This table lists the electron affinity and minimum direct gap of 11 films with (10-10) faces, calculated with HSE06@PBE in GPAW. These calculations start from structures that were relaxed with PBE beforehand.

| crystal | crystal structure | film | electron affinity (eV) | minimum direct gap (eV) |
|---|---|---|---|---|
| CsTlI2(10-10) | P-3m1 | 9.0 Å | 2.329 | 3.78 |
| Li4BrCl3(10-10) | – | 14 Å, Br at the surface | 1.765 | 5.91 |
| AlSb(10-10) | wurtzite | 15.2 Å | 3.580 | 1.69 |
| ZnO(10-10) | wurtzite | 14.2 Å | 4.912 | 2.44 |
| SiC(10-10) | wurtzite | 10.7 Å, H-capped | 1.783 | 4.02 |
| ZnSe(10-10) | wurtzite | 3.5 Å | 3.283 | 3.19 |
| MgO(10-10) | wurtzite | 5.7 Å | 2.425 | 4.61 |
| AlN(10-10) | P6_3/mmc | 14.3 Å | 2.555 | 2.87 |
| ZnS(10-10) | P6_3mc | 11.1 Å | 3.908 | 1.99 |
| HgTe(10-10) | P3_221 | 11.0 Å | 4.058 | 1.43 |
| Si5PbC6(10-10) | P31m | 9.6 Å | 4.012 | 2.76 |

The electron affinity and the minimum direct gap mostly move in opposite directions, so a larger electron affinity usually means a smaller minimum direct gap. ZnO(10-10) and AlSb(10-10) go against the trend. With 4.912 eV against 3.580 eV, ZnO(10-10) has the larger electron affinity, yet its minimum direct gap of 2.44 eV is larger than the 1.69 eV of AlSb(10-10). At 4.912 eV, the electron affinity of ZnO(10-10) is the largest electron affinity here. The smallest electron affinity is that of Li4BrCl3(10-10), at 1.765 eV. The mean electron affinity is 4.034 eV across the 3 crystals that contain zinc, compared with 2.813 eV across the others. With an electron affinity of 1.765 eV for Li4BrCl3(10-10) and 1.783 eV for SiC(10-10), the two are almost level, yet their values of minimum direct gap differ clearly, at 5.91 eV and 4.02 eV.